Point defects in crystals that contain oxygen: calculated change in volume per atom and distance to the site's neighbours

For 17 point defects in crystals that contain oxygen, the change in volume per atom and distance to the site's neighbours were calculated with PBE in VASP and are given in the table.

| crystal | crystal structure | defect | change in volume (%) | mean distance to neighbours (Å) |
|---|---|---|---|---|
| MgZnO2 | R3m | 25% Li, +0.8% biaxial strain in the (0001) plane | -0.5 | 2.031 |
| NaV2O4 | P2/m | Li-doped, cell of 28 atoms | -1.4 | 2.386 |
| NbAlO4 | Cmmm | Mo-doped, +2% biaxial strain in the (001) plane, cell of 24 atoms | -1.0 | 1.987 |
| LiNbO3 | R3c | Zr-doped, cell of 40 atoms | 1.3 | 2.048 |
| PbTiO3 | P4mm | 25% Ta | -3.5 | 1.884 |
| NiCO3 | R-3c | Cr-doped, cell of 40 atoms | 0.9 | 2.035 |
| WO3 | P4/nmm | 25% Ta | 1.5 | 1.950 |
| AlGa3O6 | R3 | 8.33% N | 1.1 | 2.046 |
| SrHfO3 | Imma | K-doped, cell of 30 atoms | 0.8 | 2.853 |
| BaZrO3 | I4/mcm | 16.7% Cl | 10.4 | 2.602 |
| HfSiO4 | I4_1/amd | 25% Nb | -0.2 | 2.185 |
| BaTiO3 | Amm2 | Nb-doped, +0.5% biaxial strain in the (001) plane, cell of 30 atoms | -1.4 | 2.003 |
| Ba2LiOsO6 | Fm-3m | 12.5% Sr | -1.2 | 2.850 |
| ZrNbO4 | P-4m2 | Y-doped, cell of 24 atoms | 1.6 | 2.244 |
| NiO | R-3m | Bi-doped, −3% biaxial strain in the (0001) plane, cell of 28 atoms | 5.0 | 2.318 |
| MgO | rock salt | Fe-doped, cell of 54 atoms | 0.3 | 2.162 |
| Ba2TiNbO6 | P4/mmm | K-doped, cell of 30 atoms | -0.6 | 2.898 |

In this set, the change in volume per atom does not follow the distance to the site's neighbours in any clear way. The mean change in volume per atom is -1.8 % for the 3 crystals that contain titanium and 1.3 % for the others. The values of change in volume per atom span from 10.4 % for BaZrO3 with 16.7% Cl down to -3.5 % for PbTiO3 with 25% Ta.